Below are the maximum shift of a host atom and outward shift of the neighbours for 10 point defects in crystals that contain tellurium. I obtained every value from bond-order calculations run in LAMMPS.

<table>
<tr><th>crystal</th><th>crystal structure</th><th>defect</th><th>max. shift of a host atom (Å)</th><th>mean outward shift of neighbours (Å)</th></tr>
<tr><td>Zn2CdTe3</td><td>P3m1</td><td>Zn-on-Cd antisite, cell of 24 atoms</td><td>0.133</td><td>-0.1</td></tr>
<tr><td>CdTe</td><td>wurtzite</td><td>Cd vacancy, cell of 35 atoms</td><td>0.059</td><td>0.1</td></tr>
<tr><td>Cd2TeSe</td><td>P3m1</td><td>Cd vacancy (next to 3 Se and 1 Te), cell of 35 atoms</td><td>0.489</td><td>-0.1</td></tr>
<tr><td>Zn4CdTe5</td><td>R3m</td><td>Cd-on-Zn antisite (site 3 of 4), cell of 30 atoms</td><td>0.141</td><td>0.1</td></tr>
<tr><td>ZnCd5Te6</td><td>P31m</td><td>Zn-on-Cd antisite (site 2 of 2), cell of 36 atoms</td><td>0.147</td><td>-0.1</td></tr>
<tr><td>ZnCdTe2</td><td>P3m1</td><td>Cd vacancy, cell of 35 atoms</td><td>0.249</td><td>-0.1</td></tr>
<tr><td>Cd5Te3Se2</td><td>Cm</td><td>Se-on-Te antisite (site 2 of 3), cell of 30 atoms</td><td>0.158</td><td>-0.1</td></tr>
<tr><td>Cd3Te2Se</td><td>Pm</td><td>Te-on-Se antisite (site 2 of 2), cell of 24 atoms</td><td>0.159</td><td>0.1</td></tr>
<tr><td>ZnCd3Te4</td><td>Amm2</td><td>Zn vacancy, cell of 31 atoms</td><td>0.200</td><td>0.1</td></tr>
<tr><td>ZnTe</td><td>wurtzite</td><td>Zn vacancy, +1% biaxial strain in the (0001) plane, cell of 35 atoms</td><td>0.223</td><td>0.2</td></tr>
</table>

The maximum shift of a host atom ranges from 0.059 Å for the Cd vacancy in CdTe to 0.489 Å for the Cd vacancy in Cd2TeSe. Knowing the outward shift of the neighbours of a crystal here tells me little about its maximum shift of a host atom. Averaged over the 3 crystals that contain selenium, the maximum shift of a host atom is 0.269 Å. For the rest it is 0.165 Å.